Silver-doped crystals that contain palladium and their calculated change in volume per atom, distance to the site's neighbours and density of states near the Fermi level

For 12 silver-doped crystals that contain palladium, the change in volume per atom, distance to the site's neighbours and density of states near the Fermi level were obtained from PBEsol calculations in the unnamed code and are collected in the following table.

```
crystal     crystal structure                      defect  change in volume (%)  mean distance to neighbours (Å)  DOS within 0.4 eV of the Fermi level (states/eV per atom)
V3Pd                    Pm-3n  Ag-doped, cell of 32 atoms                  0.47                           2.6856                                                        1.3
MgPd2Pt5               I4/mmm  Ag-doped, cell of 32 atoms                  0.40                           2.7848                                                        0.9
FePd3              Cu3Au type  Ag-doped, cell of 32 atoms                  0.44                           2.7297                                                        1.0
Cu3Pd              Cu3Au type  Ag-doped, cell of 32 atoms                  0.49                           2.6056                                                        0.3
CuPd                CsCl type  Ag-doped, cell of 32 atoms                  0.41                           2.5918                                                        0.9
CaPd5                  P6/mmm  Ag-doped, cell of 36 atoms                  0.49                           2.6873                                                        0.8
MnNi4Pd2Pt               P4mm  Ag-doped, cell of 32 atoms                  0.39                           2.6500                                                        1.3
Ti2Pd                  I4/mmm  Ag-doped, cell of 27 atoms                  0.78                           2.7413                                                        0.8
NiPdSi2                Pmn2_1  Ag-doped, cell of 32 atoms                  0.84                           2.6111                                                        0.3
MnPd                CsCl type  Ag-doped, cell of 32 atoms                  0.73                           2.6828                                                        0.7
ThPd                     Pnma  Ag-doped, cell of 32 atoms                  0.52                           3.0528                                                        0.9
GaNiPdAs               Pmn2_1  Ag-doped, cell of 32 atoms                  0.82                           2.7027                                                        0.4
```

The largest change in volume per atom in the table is found for Ag-doped NiPdSi2 (0.84 %), and the smallest for Ag-doped MnNi4Pd2Pt (0.39 %). Crystals with a larger change in volume per atom tend to have a lower density of states near the Fermi level. A deviation is observed for Ag-doped Ti2Pd compared with Ag-doped Cu3Pd. Its change in volume per atom is larger (0.78 % against 0.49 %), but its density of states near the Fermi level (0.8 states/eV per atom) is higher than that of Ag-doped Cu3Pd (0.3 states/eV per atom). Averaged over the 3 crystals that contain nickel, the change in volume per atom is 0.68 %. For the rest of the table, the average is 0.53 %.